Computed mean nearest-neighbour distance and surface energy across films with (010) faces that contain silicon

This table gives the mean nearest-neighbour distance and surface energy of 18 films with (010) faces that contain silicon as calculated with PET-OMat-S in UPET.

```
crystal	crystal structure	film	mean nearest-neighbour distance (Å)	surface energy (J/m²)
SiGeN2O(010)	Cm	8.9 Å	1.70	1.8
Si2GeN4(010)	P2_1/m	7.5 Å	1.71	2.4
Si2GeC(010)	Cm	3.5 Å	1.94	0.6
NiSi(010)	Pnma	8.4 Å	2.26	1.7
CoNiSi2(010)	Pmn2_1	15.4 Å	2.28	2.4
NiPtSi2(010)	Pmc2_1	5.8 Å	2.31	1.8
Ni2Si(010)	Pnma	3.7 Å	2.35	1.9
PtIrSiGe(010)	P2_1/m	3.7 Å	2.38	1.1
PdPtSi2(010)	P2_1/m	7.1 Å	2.40	1.3
PdSi(010)	Pnma	6.9 Å	2.41	1.2
TiVSi4(010)	Amm2	6.9 Å	2.46	1.8
TiSi(010)	Pnma	7.3 Å	2.47	1.9
ScVSi2(010)	Pmc2_1	10.1 Å	2.49	1.6
HfPtSi(010)	Pnma	5.9 Å	2.53	2.1
ZrPtSi2(010)	Pmc2_1	13.8 Å	2.54	2.1
WMoSi3Ge(010)	Amm2	9.2 Å	2.56	1.8
W3Si5Ge(010)	Fmm2	6.9 Å	2.57	2.1
TiSiGe(010)	C2/c	8.4 Å	2.57	1.4
```

Ni2Si(010) and PtIrSiGe(010) have nearly the same mean nearest-neighbour distance, 2.35 Å and 2.38 Å, but clearly different surface energy: 1.9 J/m² against 1.1 J/m². For this set of crystals, knowing the mean nearest-neighbour distance says little about the surface energy.